The table lists density of states near the Fermi level and formation energy for 10 crystals of space group Fmm2. I calculated every value with PBE, running VASP.

```
crystal         DOS within 0.2 eV of the Fermi level (states/eV per atom)  formation energy (eV/atom)
MnFe4Co2                                                              1.0                      0.0217
Li2Au2Sn2Sb3As                                                        0.2                     −0.2061
Cu2SnP2Cl2                                                            0.3                     −0.2041
NbWMo                                                                 0.5                     −0.0667
CoNiCu                                                                1.3                      0.1254
Ag3W4                                                                 0.6                      0.4007
Ta3Co2Mo                                                              0.9                     −0.1946
Al3GaAs2N2                                                            0.2                     −0.4538
Nb2W2C3N                                                              0.4                     −0.3774
NiCuRh                                                                1.4                      0.1606
```

A mean density of states near the Fermi level of 1.1 states/eV per atom holds for the 3 crystals that contain cobalt, compared with 0.5 states/eV per atom for the others. Where the formation energy is higher, the density of states near the Fermi level tends to be higher too. Against this, Ag3W4 has a higher formation energy than MnFe4Co2 (0.4007 eV/atom against 0.0217 eV/atom), while its density of states near the Fermi level is lower: 0.6 states/eV per atom against 1.0 states/eV per atom.